We calculated the work function and density of states near the Fermi level of 10 films that contain magnesium with r2SCAN. The calculations were run in VASP 6.6.1. The results are in the table.

```
crystal	crystal structure	film	work function (eV)	DOS within 0.2 eV of the Fermi level (states/eV per atom)
MgCuSb(110)	half-Heusler	10.9 Å	4.014	0.15
MgAlB4(100)	Immm	6.1 Å	4.660	0.27
YMgTl(10-10)	P-62m	19.4 Å	3.423	0.44
MgNbPt2(110)	P4/mmm	6.1 Å	4.407	0.53
CaMg2(10-10)	P6_3/mmc	16.2 Å	3.184	0.69
MgSc2Ga2(100)	P4/mbm	10.8 Å	3.564	0.82
BaMg2(10-10)	P6_3/mmc	5.7 Å	2.368	0.95
MgPd2Pt5(100)	I4/mmm	9.7 Å	5.159	1.13
MgZr(11-20)	R-3m	6.1 Å	3.380	1.19
Mg2Sc(10-10)	P6_3/mmc	8.3 Å	3.568	1.20
```

In the table, the work function ranges from 2.368 eV for BaMg2(10-10) to 5.159 eV for MgPd2Pt5(100). So MgPd2Pt5(100) has the largest work function and BaMg2(10-10) the smallest work function. For these crystals, the density of states near the Fermi level does not follow the work function in any clear way. A similar work function does not mean a similar density of states near the Fermi level. YMgTl(10-10) and MgZr(11-20) have 3.423 eV and 3.380 eV for work function. For density of states near the Fermi level they have 0.44 states/eV per atom and 1.19 states/eV per atom.